# Crystals that contain ruthenium: calculated degree of spin polarisation near the Fermi level, net spin moment per atom, density and density of states near the Fermi level

We calculated the degree of spin polarisation near the Fermi level, net spin moment per atom, density and density of states near the Fermi level of 9 crystals that contain ruthenium with PBEsol as implemented in the unnamed plane-wave code, and the table that follows reports the values obtained.

```
crystal           structure  degree of spin polarisation (%)  net moment per atom (μB)  density (g/cm³)  DOS within 0.2 eV of the Fermi level (states/eV per atom)
ZrRuPb2O6             Fm-3m                            78.42                     0.200              8.9                                                        0.3
CoRuSi2                P2_1                            13.13                     0.187              7.6                                                        0.6
VRuBi2O6             P4/mmm                            55.31                     0.056              9.4                                                        0.6
RuPbO3     cubic perovskite                             0.87                     0.243              9.8                                                        0.6
FeRuCS               Pmn2_1                            10.33                     0.157              7.8                                                        0.7
RuBiO3     cubic perovskite                            36.78                     0.172              9.8                                                        0.7
Fe2Ni3Ru3              Pmmm                             2.30                     0.773             10.4                                                        1.1
CoNiRu               P2_1/m                            16.43                     0.468             10.6                                                        1.4
Fe2PdRu              P4/mmm                            25.28                     1.722             10.2                                                        1.6
```

Of all the crystals listed, CoNiRu shows the highest density (10.6 g/cm³) and CoRuSi2 the lowest (7.6 g/cm³). As a rule, though not without exceptions, the crystals with a higher density are also those with a higher density of states near the Fermi level. An exception to the trend appears when RuPbO3 is compared with FeRuCS. The density of RuPbO3, 9.8 g/cm³, is higher than that of FeRuCS, 7.8 g/cm³, and still its density of states near the Fermi level is lower, 0.6 states/eV per atom against 0.7 states/eV per atom. A second departure from this tendency appears for ZrRuPb2O6 and CoRuSi2: although ZrRuPb2O6 has the higher density (8.9 g/cm³ against 7.6 g/cm³), its density of states near the Fermi level of 0.3 states/eV per atom is lower than the 0.6 states/eV per atom found for CoRuSi2.